**Calculated density and volume per atom for crystals of space group P1**

For 12 crystals of space group P1, density and volume per atom as calculated with PBE using the unnamed code. Mean atomic mass comes from the formula alone.

```
crystal          density (g/cm³)  mean atomic mass (u)  volume per atom (Å³)
Be2H3                       0.70                     4                   9.9
CdS5                        2.38                    45                  31.7
Al4N3                       3.01                    21                  11.8
C                           3.50                    12                   5.7
B3As                        3.83                    27                  11.6
YAl3N4                      3.85                    28                  12.2
SnTe                        4.23                   123                  48.3
As                          4.59                    75                  27.1
Zn2Be3Cd2Hg3S10             5.14                    65                  21.1
In8O11                      6.92                    58                  13.8
TaAs                       11.42                   128                  18.6
Pt9Ge8                     12.75                   137                  17.9
```

On the whole, the higher the mean atomic mass, the larger the volume per atom. Against the trend, Pt9Ge8 has a higher mean atomic mass than CdS5, 137 u against 45 u, while its volume per atom of 17.9 Å³ is smaller than the 31.7 Å³ of CdS5. The same holds for TaAs against As, where the mean atomic mass is higher for TaAs (128 u against 75 u) while the volume per atom is smaller (18.6 Å³ against 27.1 Å³). SnTe has the largest volume per atom (48.3 Å³), and C has the smallest volume per atom (5.7 Å³).